Results for point defects in crystals that contain tin: defect formation energy and density of states near the Fermi level

We calculated the defect formation energy and density of states near the Fermi level of 15 point defects in crystals that contain tin. The calculations used PBEsol and were run in the unnamed code.

```
crystal     crystal structure                                                                      defect  defect formation energy (eV)  DOS within 0.4 eV of the Fermi level (states/eV per atom)
LaSn3              Cu3Au type                                                Sn vacancy, cell of 31 atoms                           0.0                                                      0.542
Ti2SnC               P6_3/mmc  C interstitial, +1.6% biaxial strain in the (0001) plane, cell of 33 atoms                           2.5                                                      0.505
Cu6SnO8                 Fm-3m                                           Sn interstitial, cell of 31 atoms                           0.8                                                      0.478
Ir3SnO8                  P2/m                           Sn-on-Ir antisite (site 2 of 2), cell of 24 atoms                          -1.6                                                      0.432
AuSn4                    C2/c                                            O interstitial, cell of 31 atoms                          -1.7                                                      0.395
LiMg14Sn                 Amm2                           Li-on-Mg antisite (site 7 of 7), cell of 32 atoms                          -0.2                                                      0.390
Sn4As3                   R-3m                                  Sn vacancy (6-fold site), cell of 27 atoms                           1.0                                                      0.370
Pt3Sn4                   R-3m                                  Sn vacancy (7-fold site), cell of 27 atoms                           1.5                                                      0.351
CuSn                NiAs type                                                Cu vacancy, cell of 31 atoms                           0.5                                                      0.315
Pd5GeSn                P4/mmm                                 Pd vacancy (11-fold site), cell of 27 atoms                           1.5                                                      0.243
Si2Ge3Sn                 P3m1                                  Si vacancy (site 2 of 2), cell of 23 atoms                           2.1                                                      0.239
Si3GeSn                   R3m                                  Ge vacancy (site 1 of 2), cell of 29 atoms                           3.4                                                      0.216
Si4Sn3                    R3m                                            O interstitial, cell of 43 atoms                          -3.6                                                      0.169
Si2GeSnC2                P3m1                           Ge-on-Si antisite (next to 4 C), cell of 24 atoms                           0.7                                                      0.118
Si4Ge3SnC2                 Cm                                           Ge interstitial, cell of 31 atoms                           1.9                                                      0.087
```

The highest defect formation energy belongs to the Ge vacancy in Si3GeSn, at 3.4 eV. The lowest belongs to the O interstitial in Si4Sn3, at -3.6 eV. No clear link between the density of states near the Fermi level and the defect formation energy appears in these results. The 5 crystals that contain germanium have a mean defect formation energy of 1.9 eV. The others have a mean of -0.1 eV.